Computed density, band gap and mean nearest-neighbour distance across crystals that contain lithium

The table below lists the density, band gap and mean nearest-neighbour distance of 12 crystals that contain lithium, all calculated with optB88-vdW in SIESTA 5.4.2.

```json
[
  {"crystal": "LiMgBi", "structure": "P4/nmm", "density (g/cm³)": 5.585, "band gap (eV)": 0.0, "mean nearest-neighbour distance (Å)": 2.931},
  {"crystal": "LiMgAgSn", "structure": "F-43m", "density (g/cm³)": 5.550, "band gap (eV)": 0.0, "mean nearest-neighbour distance (Å)": 2.926},
  {"crystal": "Li2GaPt", "structure": "F-43m", "density (g/cm³)": 8.185, "band gap (eV)": 0.0, "mean nearest-neighbour distance (Å)": 2.638},
  {"crystal": "LiScZn4Ge4", "structure": "P4mm", "density (g/cm³)": 5.346, "band gap (eV)": 0.0, "mean nearest-neighbour distance (Å)": 2.590},
  {"crystal": "LiTa2AgS6", "structure": "Cmmm", "density (g/cm³)": 5.530, "band gap (eV)": 0.0, "mean nearest-neighbour distance (Å)": 2.488},
  {"crystal": "LiYH2F2", "structure": "R3m", "density (g/cm³)": 2.972, "band gap (eV)": 3.5, "mean nearest-neighbour distance (Å)": 2.225},
  {"crystal": "LiLuH2F2", "structure": "R3m", "density (g/cm³)": 5.086, "band gap (eV)": 3.8, "mean nearest-neighbour distance (Å)": 2.180},
  {"crystal": "Li2NbBiO6", "structure": "R3", "density (g/cm³)": 5.585, "band gap (eV)": 1.1, "mean nearest-neighbour distance (Å)": 2.050},
  {"crystal": "Li2O", "structure": "antifluorite", "density (g/cm³)": 1.942, "band gap (eV)": 5.1, "mean nearest-neighbour distance (Å)": 2.024},
  {"crystal": "LiAlO2", "structure": "R3m", "density (g/cm³)": 2.989, "band gap (eV)": 5.4, "mean nearest-neighbour distance (Å)": 1.903},
  {"crystal": "LiGaO2", "structure": "P4_12_12", "density (g/cm³)": 3.869, "band gap (eV)": 3.1, "mean nearest-neighbour distance (Å)": 1.890},
  {"crystal": "Li2TaVO6", "structure": "R3", "density (g/cm³)": 5.567, "band gap (eV)": 2.4, "mean nearest-neighbour distance (Å)": 1.866}
]
```

The band gap and the mean nearest-neighbour distance pull in opposite directions. A larger band gap usually means a smaller mean nearest-neighbour distance. An exception to this trend shows up with LiLuH2F2 and Li2TaVO6. Although LiLuH2F2 has the larger band gap of the two (3.8 eV against 2.4 eV), its mean nearest-neighbour distance is larger, at 2.180 Å against 1.866 Å.